### Point defects in crystals that contain sodium: maximum atomic spin moment and density of states near the Fermi level

The table lists the maximum atomic spin moment and density of states near the Fermi level of 6 point defects in crystals that contain sodium, calculated with PBE in GPAW.

| crystal | crystal structure | defect | max. spin moment of an atom (μB) | DOS within 0.4 eV of the Fermi level (states/eV per atom) |
|---|---|---|---|---|
| NaFeAs | P4/nmm | W-doped, cell of 24 atoms | 1.9 | 0.73 |
| Na4ZnFe3As4 | Pmm2 | 12.5% Pb | 2.6 | 0.59 |
| NaMnP | P4/nmm | 25% S | 1.6 | 0.58 |
| NaCrN2 | I-42d | Na vacancy, cell of 31 atoms | 0.7 | 0.42 |
| NaTiO2 | R-3m | Ti-on-Na antisite, cell of 28 atoms | 0.4 | 0.41 |
| NaLiMn2S4 | Pmm2 | 12.5% As | 3.6 | 0.27 |

Knowing the density of states near the Fermi level of a crystal in this table tells little about its maximum atomic spin moment. NaLiMn2S4 with 12.5% As has the largest maximum atomic spin moment in the table, 3.6 μB, and the Ti-on-Na antisite in NaTiO2 has the smallest maximum atomic spin moment, 0.4 μB.